**Sheets that contain titanium, with calculated work function and density of states near the Fermi level**

Listed here are 6 sheets that contain titanium together with their work function and density of states near the Fermi level. The values were computed with LDA in Quantum ESPRESSO.

| crystal | work function (eV) | DOS within 0.2 eV of the Fermi level (states/eV per atom) |
|---|---|---|
| TiSe2 | 5.530 | 0.3 |
| TiTa3Se8 | 5.176 | 0.4 |
| TiClO | 5.383 | 0.5 |
| Ti2Se3S | 5.601 | 0.3 |
| TiNbSe | 4.540 | 0.6 |
| TiCl2 | 4.324 | 0.6 |

The largest work function in the table is that of Ti2Se3S, at 5.601 eV, and the smallest is that of TiCl2, at 4.324 eV. In general, the work function is smaller where the density of states near the Fermi level is higher. One departure from this concerns TiClO and TiTa3Se8. Although the density of states near the Fermi level of TiClO is higher, at 0.5 states/eV per atom against 0.4 states/eV per atom, its work function is larger, at 5.383 eV against 5.176 eV.